Computed distance to the site's neighbours and change in volume per atom for a set of point defects in crystals that contain antimony

Listed below are distance to the site's neighbours and change in volume per atom for 14 point defects in crystals that contain antimony. None of the values is measured, since all come from PBE calculations in CP2K.

| crystal | crystal structure | defect | mean distance to neighbours (Å) | change in volume (%) |
|---|---|---|---|---|
| RuSb2 | Pnnm | Pd-doped, −2.4% biaxial strain in the (001) plane, cell of 24 atoms | 2.6784 | 1.9 |
| K2NbSbO6 | Fm-3m | Hf-doped, cell of 40 atoms | 2.0630 | 1.1 |
| CaZn2Sb2 | P-3m1 | Bi-doped, cell of 30 atoms | 3.2328 | 0.9 |
| ZnGeSb2 | P-4m2 | Hg-doped, cell of 32 atoms | 3.0887 | 0.8 |
| Al2Ga3InSb6 | P3m1 | 16.7% Hg | 2.8313 | 0.6 |
| Al3GaSbAs2P | Pm | Mg-doped, cell of 32 atoms | 2.6430 | 0.5 |
| Al4B2Sb3As3 | P3m1 | Te-doped, cell of 36 atoms | 2.6892 | 0.2 |
| TaNbSb2 | P1 | 25% Ti | 2.8020 | -0.1 |
| In4Sb3As | Amm2 | 12.5% Cd | 2.7906 | -0.8 |
| Sr3SbN | Pm-3m | As-doped, cell of 35 atoms | 3.6652 | -0.8 |
| TaNb5Sb6 | Cm | 5.56% Si | 2.6671 | -1.2 |
| AlIn5Sb4N2 | Pm | 20% Ge | 1.9462 | -1.4 |
| Hf2GaSb3 | P-4m2 | 12.5% W | 2.9366 | -1.7 |
| Sb | C2/m | 12.5% Ge, +0.75% biaxial strain in the (11-20) plane | 3.0841 | -2.9 |

The table shows no clear relation between the change in volume per atom and the distance to the site's neighbours.